Calculated band gaps of crystals of space group P-43m

I calculated the band gaps of 9 crystals of space group P-43m with PBE in Quantum ESPRESSO and list the results in the table below. The geometries come from an earlier relaxation with PBEsol, not from the method used for the properties. The mean atomic mass is taken from the formula of each crystal and does not come from the computations.

| crystal | mean atomic mass (u) | band gap (eV) |
|---|---|---|
| Si5C3 | 22 | 0.0 |
| Ge5C3 | 50 | 0.0 |
| Zn3CdS4 | 55 | 1.8 |
| Ga3AlAs4 | 67 | 0.8 |
| Zn3CdSe4 | 78 | 1.1 |
| Cd4SeS3 | 78 | 0.9 |
| Rb4TiSe4 | 78 | 2.2 |
| Sn5C3 | 79 | 0.0 |
| AlGa3Sb4 | 90 | 0.3 |

For Zn3CdSe4 and Sn5C3, the band gaps (1.1 eV and 0.0 eV) differ clearly, although the mean atomic masses (78 u and 79 u) are nearly the same. The band gap does not follow the mean atomic mass in any clear way here. I find a mean band gap of 0.0 eV for the 3 crystals that contain carbon, and of 1.2 eV for all others.